### Computed volume per atom, Young's modulus, elastic constant C12 and longitudinal speed of sound, crystals of space group P4/mmm that contain aluminium

The table lists the volume per atom, Young's modulus, elastic constant C12 and longitudinal speed of sound of 10 crystals of space group P4/mmm that contain aluminium, calculated with PET-OMat-S in UPET.

\begin{tabular}{lrrrr}
\hline
crystal & volume per atom (Å³) & Young's modulus (GPa) & C12 (GPa) & longitudinal speed of sound (km/s) \\
\hline
V2AlFe3 & 11.77 & 237 & 142 & 6.65 \\
MnAl & 13.29 & 224 & 50 & 7.14 \\
Ti2TaAlRu4 & 14.74 & 284 & 152 & 6.01 \\
TiAl5Co & 15.38 & 172 & 53 & 7.33 \\
Ti2Al12WMo & 15.41 & 194 & 110 & 6.91 \\
TiAl5Cu & 16.00 & 112 & 30 & 6.45 \\
Ta3AlRu2 & 16.44 & 211 & 113 & 4.77 \\
AlInPt5 & 16.68 & 140 & 152 & 3.91 \\
Hf2AlCu & 17.74 & 120 & 97 & 4.10 \\
AlPbAsSe & 24.53 & 72 & 50 & 3.77 \\
\hline
\end{tabular}

Where the volume per atom is larger, the Young's modulus tends to be lower. An exception: Ta3AlRu2 has a larger volume per atom than TiAl5Co (16.44 Å³ against 15.38 Å³), and still its Young's modulus of 211 GPa is higher than that of TiAl5Co, 172 GPa. The volume per atom ranges from 11.77 Å³ for V2AlFe3 to 24.53 Å³ for AlPbAsSe.